## Crystals of space group P222_1: formation energy, density and mean nearest-neighbour distance

The values in the following table are the formation energy, density and mean nearest-neighbour distance of 6 crystals of space group P222_1. I obtained them from PET-OMat-S calculations carried out in UPET 0.3.1. Unlike the other columns, the mean atomic mass comes from the formula and not from any calculation.

| crystal | mean atomic mass (u) | formation energy (eV/atom) | density (g/cm³) | mean nearest-neighbour distance (Å) |
|---|---|---|---|---|
| AlInSbAs | 84.62 | -0.209 | 4.736 | 2.6167 |
| BPC2 | 16.45 | 0.187 | 3.272 | 1.7131 |
| InTlCu2Se4 | 95.27 | -0.334 | 6.094 | 2.5004 |
| AlGa2InSb4 | 96.04 | 0.040 | 6.345 | 2.9034 |
| TaNbMoSi6 | 59.81 | -0.484 | 6.935 | 2.5621 |
| MgZnCd2Te4 | 103.11 | -0.566 | 5.026 | 2.7662 |

Where one crystal has a larger mean nearest-neighbour distance than another, its mean atomic mass is usually higher too. Compare AlInSbAs and InTlCu2Se4. Although the mean nearest-neighbour distance of AlInSbAs (2.6167 Å) is larger than that of InTlCu2Se4 (2.5004 Å), the mean atomic mass of AlInSbAs (84.62 u) is lower than that of InTlCu2Se4 (95.27 u). I find the largest mean nearest-neighbour distance for AlGa2InSb4 and the smallest for BPC2, at 2.9034 Å and 1.7131 Å respectively.